This table collects calculated elastic constant C13, elastic constant C12 and maximum zone-centre phonon frequency without LO shift for 16 crystals of three elements. The calculations were carried out in tblite with GFN1-xTB.

| crystal | structure | C13 (GPa) | C12 (GPa) | max. phonon at Γ, no LO shift (cm⁻¹) |
|---|---|---|---|---|
| Al8AsP7 | R3 | 43.78 | 38.91 | 397 |
| Al4GaP5 | I-4 | 47.09 | 39.91 | 385 |
| In8AsP7 | R3 | 51.21 | 43.51 | 347 |
| Ga7As2P5 | R3m | 35.28 | 43.94 | 334 |
| Al5AsP4 | I-4 | 53.59 | 45.07 | 398 |
| Ag3IBr2 | P-3m1 | 49.78 | 47.85 | 136 |
| GaInP2 | R3m | 43.31 | 47.98 | 343 |
| Si2Ge7Sn | R3m | 43.37 | 48.53 | 315 |
| Si3Ge3Sn2 | P3m1 | 43.93 | 57.51 | 413 |
| AgW3S3 | P6_3/m | 62.75 | 78.68 | 350 |
| InB3P4 | I-42m | 86.60 | 87.71 | 633 |
| Ge5PbC6 | P3m1 | 69.09 | 90.27 | 768 |
| ZrSi5N8 | R-3m | 139.09 | 98.63 | 756 |
| Si5SnN8 | R-3m | 119.04 | 100.00 | 776 |
| ScGa3O6 | R3 | 69.99 | 104.90 | 591 |
| Si5SnC6 | P31m | 81.08 | 122.21 | 805 |

Si5SnC6 comes out with the highest maximum zone-centre phonon frequency without LO shift in the table, 805 cm⁻¹, whilst Ag3IBr2 has the lowest maximum zone-centre phonon frequency without LO shift, 136 cm⁻¹. Broadly speaking, the maximum zone-centre phonon frequency without LO shift and the elastic constant C13 rise together, though there are some exceptions. One exception concerns Si3Ge3Sn2 and AgW3S3. The maximum zone-centre phonon frequency without LO shift is higher for Si3Ge3Sn2 (413 cm⁻¹) than for AgW3S3 (350 cm⁻¹), while the elastic constant C13 of Si3Ge3Sn2, at 43.93 GPa, is lower than that of AgW3S3, at 62.75 GPa. Ge5PbC6 and Si5SnN8 have almost the same maximum zone-centre phonon frequency without LO shift (768 cm⁻¹ and 776 cm⁻¹), but their elastic constant C13 differs clearly, at 69.09 GPa and 119.04 GPa.